With AM05 in SIESTA 5.4.2, the Fermi velocity and mean nearest-neighbour distance were calculated for 11 crystals of two elements. The results are listed in the table.

| crystal | structure | mean Fermi velocity (×10⁵ m/s) | mean nearest-neighbour distance (Å) |
|---|---|---|---|
| Zn3In | I4/mmm | 15.8 | 2.845 |
| MgIn | P4/mmm | 13.2 | 3.163 |
| NaBi | P4/mmm | 10.5 | 3.424 |
| LaS | rock salt | 7.2 | 2.918 |
| BiSb | rock salt | 6.9 | 3.167 |
| YAu | CsCl type | 6.2 | 3.060 |
| LiO | P4_2/mmc | 4.3 | 1.925 |
| CdSe | rock salt | 3.8 | 2.826 |
| TiW | P4/mmm | 3.7 | 2.648 |
| AgRu | CsCl type | 3.6 | 2.689 |
| AlRh2 | I4/mmm | 2.9 | 2.533 |

Of all entries, the mean nearest-neighbour distance of NaBi is largest (3.424 Å). That of LiO is smallest (1.925 Å). In most cases, a higher Fermi velocity goes with a larger mean nearest-neighbour distance. Exceptions may occur. Against this tendency, the mean nearest-neighbour distance of Zn3In (2.845 Å) is smaller than that of BiSb (3.167 Å), although Zn3In has a higher Fermi velocity (15.8 ×10⁵ m/s against 6.9 ×10⁵ m/s).